Computed volume per atom and density of crystals of space group Pm-3n

Below you will find volume per atom and density of 15 crystals of space group Pm-3n. The numbers come from MACE-MPA-0 calculations run in MACE 0.3.16. Keep in mind that the mean atomic mass is taken from the formula rather than calculated.

```
crystal,mean atomic mass (u),volume per atom (Å³),density (g/cm³)
Ta3Pt,184.5,17.08,17.933
Ta,180.9,18.68,16.084
W3Mo,161.9,16.12,16.676
GaW3,155.3,15.59,16.538
Nb3Sb,100.1,18.82,8.834
AgMo3,98.9,15.98,10.282
Zr3Sn,98.1,21.90,7.437
Nb3Cd,97.8,18.53,8.762
Mo3Ge,90.1,15.32,9.765
V3Pt,87.0,13.88,10.402
TiMo3,83.9,15.86,8.789
Cr3Ga,56.4,12.27,7.635
V3Ge,56.4,13.15,7.119
V3Ni,52.9,12.58,6.977
Cr3Si,46.0,11.39,6.708
```

Sorting by mean atomic mass mostly sorts by volume per atom as well: crystals with a higher mean atomic mass generally show a larger volume per atom. The trend breaks for Ta3Pt and Zr3Sn. With 184.5 u against 98.1 u, the mean atomic mass of Ta3Pt is higher, while its volume per atom of 17.08 Å³ is smaller than the 21.90 Å³ of Zr3Sn. Another exception is GaW3 compared with Nb3Cd. GaW3 has the higher mean atomic mass (155.3 u against 97.8 u), yet its volume per atom of 15.59 Å³ is smaller than the 18.53 Å³ of Nb3Cd. For volume per atom, the range runs from 11.39 Å³ for Cr3Si up to 21.90 Å³ for Zr3Sn. The mean atomic mass hardly differs between AgMo3 (98.9 u) and Zr3Sn (98.1 u), while the volume per atom clearly does (15.98 Å³ and 21.90 Å³).